For each of 11 crystals that contain nitrogen, the file records the band gap and mean nearest-neighbour distance as calculated with PBE using ABINIT.

| crystal | structure | band gap (eV) | mean nearest-neighbour distance (Å) |
|---|---|---|---|
| Ga3InAsN3 | P3m1 | 0.0 | 2.07 |
| Al6PN5 | P31m | 3.1 | 1.94 |
| Hf2TiC2N | P3m1 | 0.0 | 2.24 |
| GaBPN | P3m1 | 0.4 | 1.79 |
| ScGa2InN4 | P3m1 | 1.1 | 2.03 |
| Hf2VCN2 | P3m1 | 0.0 | 2.18 |
| ZrN | rock salt | 0.0 | 2.30 |
| InN | zinc blende | 0.0 | 2.19 |
| MgAuN | half-Heusler | 0.0 | 2.42 |
| GaN | rock salt | 0.4 | 2.14 |
| GaInAsN | R3m | 0.0 | 2.16 |

The values of mean nearest-neighbour distance span from 1.79 Å (GaBPN) up to 2.42 Å (MgAuN). As a rule, though not without exception, a larger mean nearest-neighbour distance is accompanied by a smaller band gap in this set. ScGa2InN4 and GaBPN go against this tendency. The mean nearest-neighbour distance of ScGa2InN4 is larger (2.03 Å compared with 1.79 Å), but its band gap, at 1.1 eV, is larger than the 0.4 eV of GaBPN.